Shear modulus and maximum zone-centre phonon frequency without LO shift of crystals that contain copper

Using MACE with MACE-MPA-0, I calculated the shear modulus and maximum zone-centre phonon frequency without LO shift of 15 crystals that contain copper, as listed below.

| crystal | shear modulus (GPa) | max. phonon at Γ, no LO shift (cm⁻¹) |
|---|---|---|
| Cs2CuAuO2 (C2/m) | 5.73 | 573.9 |
| ZnCuO2 (Cm) | 22.69 | 483.7 |
| ErNiCuSi2 (I-4m2) | 66.98 | 409.7 |
| CuAuSi4Sn4 (C2) | 12.72 | 334.9 |
| Al8CoCu3 (C222) | 40.74 | 332.4 |
| Al3Cu (Cu3Au type) | 22.27 | 307.5 |
| AlCu2AgTe4 (I-42m) | 11.39 | 281.3 |
| ZnCuTeS (R3m) | 14.86 | 266.4 |
| V13Cu3 (P4/mmm) | 52.42 | 241.4 |
| CuRh (Pmma) | 61.54 | 226.0 |
| CaCu2SnSe4 (I-42m) | 9.27 | 215.2 |
| FeCu (I4_1/amd) | 55.49 | 209.5 |
| CuPtMo6 (Pm-3) | 81.65 | 181.2 |
| CeZnCu (Imm2) | 23.81 | 164.1 |
| Cu3BiTe4 (I-42m) | 7.68 | 161.9 |

In this table the maximum zone-centre phonon frequency without LO shift and the shear modulus showed no clear relation. The lowest maximum zone-centre phonon frequency without LO shift belonged to Cu3BiTe4 (161.9 cm⁻¹) and the highest maximum zone-centre phonon frequency without LO shift to Cs2CuAuO2 (573.9 cm⁻¹).